### Computed density of states near the Fermi level, distance to the site's neighbours and change in volume per atom for point defects in crystals that contain osmium

For 10 point defects in crystals that contain osmium, we calculated the density of states near the Fermi level, distance to the site's neighbours and change in volume per atom with PBEsol, using VASP. The results are collected in the table below.

| crystal | crystal structure | defect | DOS within 0.4 eV of the Fermi level (states/eV per atom) | mean distance to neighbours (Å) | change in volume (%) |
|---|---|---|---|---|---|
| LuOs2 | P6_3/mmc | 25% Ta | 0.9 | 3.07 | −2.245 |
| CsOs2O6 | Fd-3m | Ba-doped, cell of 36 atoms | 0.6 | 2.95 | −1.273 |
| TiOsP | P-62m | 11.1% Nb | 0.6 | 2.89 | 0.462 |
| OsMo3 | Pm-3n | Pt-doped, cell of 32 atoms | 1.0 | 2.79 | 0.125 |
| TiOs | CsCl type | Au-doped, cell of 32 atoms | 0.3 | 2.70 | 0.828 |
| Os | hcp | Ru-doped, cell of 36 atoms | 0.6 | 2.70 | −0.111 |
| Ba2LiOsO6 | Fm-3m | 16.7% S | 0.5 | 2.30 | 13.048 |
| Li2NbOsO6 | R-3 | Bi-doped, cell of 40 atoms | 0.5 | 2.23 | 2.260 |
| LiAgOs2O6 | R32 | C-doped, cell of 40 atoms | 0.5 | 2.07 | 0.896 |
| OsB2 | Pmmn | 25% C | 0.2 | 1.59 | −0.603 |

A higher density of states near the Fermi level is mostly accompanied by a larger distance to the site's neighbours in this set, though not in every case. Compared with Ba-doped CsOs2O6, Pt-doped OsMo3 has a higher density of states near the Fermi level (1.0 states/eV per atom versus 0.6 states/eV per atom) but a distance to the site's neighbours that is smaller (2.79 Å versus 2.95 Å), contrary to the general tendency. Bi-doped Li2NbOsO6 and Au-doped TiOs also depart from the trend. Although Bi-doped Li2NbOsO6 has the higher density of states near the Fermi level of the two, 0.5 states/eV per atom compared with 0.3 states/eV per atom, its distance to the site's neighbours is smaller, 2.23 Å against 2.70 Å. Of all entries, Pt-doped OsMo3 shows the highest density of states near the Fermi level and OsB2 with 25% C the lowest, at 1.0 states/eV per atom and 0.2 states/eV per atom respectively.